## Crystals of three elements: volume per atom and density

Values of volume per atom and density for 17 crystals of three elements. They were calculated in VASP with PBE. Unlike the other columns, the mean atomic mass is derived from the formula.

| crystal | volume per atom (Å³) | density (g/cm³) | mean atomic mass (u) |
|---|---|---|---|
| TbW2Si3 (P4/mmm) | 18.3 | 9 | 102 |
| PrAu2As3 (P4mm) | 23.1 | 9 | 127 |
| Lu2SiF2 (I4/mmm) | 17.3 | 8 | 83 |
| Tb4WO (I4/mmm) | 32.4 | 7 | 139 |
| CaRu2O4 (P1) | 12.2 | 6 | 44 |
| Zr3TiB4 (P-6m2) | 13.0 | 6 | 46 |
| GaIn2P3 (P-3m1) | 19.8 | 5 | 65 |
| ZnGe2N (Pmmm) | 17.7 | 5 | 56 |
| Rb3LuTe4 (Pm-3m) | 40.7 | 5 | 118 |
| C3BrN (R-3c) | 10.5 | 4 | 26 |
| YAl5N6 (P31m) | 11.7 | 4 | 26 |
| BeSn2S3 (P6/mmm) | 26.3 | 4 | 57 |
| Si3C3N8 (P-6) | 8.3 | 3 | 17 |
| WCl2F4 (P4_2/mnm) | 23.9 | 3 | 47 |
| ScB2P3 (Cmc2_1) | 14.9 | 3 | 27 |
| Al3B2N (Cmmm) | 12.5 | 3 | 19 |
| Ca4Si3N (P4mm) | 23.1 | 2 | 32 |

The largest volume per atom is that of Rb3LuTe4, at 40.7 Å³. The smallest volume per atom is that of Si3C3N8, at 8.3 Å³. The volume per atom follows the mean atomic mass in most cases. A higher mean atomic mass tends to mean a larger volume per atom.

Lu2SiF2 goes against this: its mean atomic mass is higher than that of Ca4Si3N (83 u against 32 u), yet its volume per atom is smaller (17.3 Å³ against 23.1 Å³). The 6 crystals that contain nitrogen have a mean volume per atom of 14.0 Å³. The others have a mean volume per atom of 22.0 Å³.

PBE tends to overestimate volumes slightly. This makes the densities slightly too low.